### Density and volume per atom across crystals of three elements

The table lists density and volume per atom for 8 crystals of three elements. We compute every value with PBE, running VASP 6.6.1.

| crystal | structure | density (g/cm³) | volume per atom (Å³) |
|---|---|---|---|
| Nd3Si2I | Cmmm | 3.6 | 47.65 |
| Mg2ZnO3 | I-4m2 | 3.7 | 12.25 |
| C3BrN | R-3c | 4.1 | 10.48 |
| YCuAs | P4/nmm | 6.0 | 21.00 |
| InHgSe | P4/mmm | 6.4 | 33.97 |
| Zr6BiC2 | P4/mmm | 6.8 | 21.18 |
| TaAl5Au | P4/mmm | 7.0 | 17.31 |
| Cr3PtC | Pm-3m | 10.6 | 11.42 |

If we scan the density column, Cr3PtC comes out on top and Nd3Si2I ends up at the bottom. In this table, density and volume per atom don't track each other in any clear way. Take the mean atomic mass in u, divide by the volume per atom in Å³, and multiply by 1.6605. That gives the density in g/cm³.

Compared with measurement, PBE usually gives slightly larger volumes and therefore slightly lower densities.